Data set of outward shift of the neighbours, maximum shift of a host atom and defect formation energy for point defects in crystals that contain palladium

The outward shift of the neighbours, maximum shift of a host atom and defect formation energy given here for 7 point defects in crystals that contain palladium were obtained by calculation, using rev-vdW-DF2 as implemented in VASP.

| crystal | crystal structure | defect | mean outward shift of neighbours (Å) | max. shift of a host atom (Å) | defect formation energy (eV) |
|---|---|---|---|---|---|
| PdS2 | Pbca | S vacancy, cell of 23 atoms | -0.122 | 0.4 | 1.5 |
| PdPtTe2 | R3m | Pd-on-Pt antisite, cell of 28 atoms | 0.002 | 0.0 | 0.0 |
| Ta2PdSe6 | C2/m | Se vacancy (site 3 of 3), cell of 26 atoms | 0.054 | 0.1 | 2.7 |
| Ta2PdS6 | C2/m | Pd-on-S antisite (site 3 of 3), cell of 27 atoms | 0.024 | 0.1 | 1.9 |
| PdPtSe2S2 | P-1 | S vacancy (next to 2 Pt and 1 S), cell of 23 atoms | 0.029 | 0.5 | 3.0 |
| Pd2TeSe3 | Pc | Pd vacancy (next to 4 Se and 2 Te), cell of 23 atoms | -0.024 | 0.1 | 0.8 |
| PdSeS | Pca2_1 | S-on-Se antisite, cell of 24 atoms | -0.053 | 0.1 | -0.2 |

The Se vacancy in Ta2PdSe6 has the largest outward shift of the neighbours in this set, 0.054 Å, while the S vacancy in PdS2 has the smallest, -0.122 Å. The defect formation energy and the outward shift of the neighbours tend to go together in this table: a higher defect formation energy usually comes with a larger outward shift of the neighbours. Not every pair follows the trend. The S vacancy in PdS2, whose defect formation energy is higher than that of the Pd-on-Pt antisite in PdPtTe2 (1.5 eV versus 0.0 eV), has an outward shift of the neighbours of -0.122 Å, which is smaller than the 0.002 Å found for the Pd-on-Pt antisite in PdPtTe2.

Each defect here is neutral, and its energy is taken relative to the pure elements, with which atoms are exchanged.